### Calculated distance to the site's neighbours and change in volume per atom of point defects in crystals that contain zirconium

For this exercise we computed the distance to the site's neighbours and change in volume per atom of 11 point defects in crystals that contain zirconium with PET-OMAD-S, using UPET 0.3.1, and collected the results in the following table.

| crystal | crystal structure | defect | mean distance to neighbours (Å) | change in volume (%) |
|---|---|---|---|---|
| ZrFePdSi2 | I-4m2 | W-doped, cell of 25 atoms | 2.998 | −1.76 |
| ZrGa2 | Cmmm | 8.33% Hf | 2.917 | −0.17 |
| ZrHfTa2Si4 | Pmm2 | 12.5% Nb, +2% biaxial strain in the (001) plane | 2.870 | 0.03 |
| Zr2NiAs2 | P6_3/mmc | 8.33% Sc | 2.808 | −0.05 |
| Zr4C3N | R-3m | B-doped, cell of 32 atoms | 2.356 | 0.69 |
| Zr8C3N5 | Cm | B-doped, cell of 48 atoms | 2.324 | 0.47 |
| ZrNb3C4 | R-3m | Hf-doped, cell of 32 atoms | 2.282 | −0.24 |
| ZrTiC2 | R-3m | Sc-doped, cell of 28 atoms | 2.270 | 1.47 |
| Zr2Hf2N3 | R3m | Nb-doped, cell of 28 atoms | 2.266 | −0.64 |
| Zr5C2N3 | R-3m | 6.67% Hf | 2.240 | −0.22 |
| ZrTiN2 | P4/mmm | 25% O | 2.229 | 0.60 |

If you compare the distance to the site's neighbours with the change in volume per atom, you will not find a consistent pattern in this table. Of all the crystals here, W-doped ZrFePdSi2 has the largest distance to the site's neighbours (2.998 Å), while ZrTiN2 with 25% O has the smallest (2.229 Å).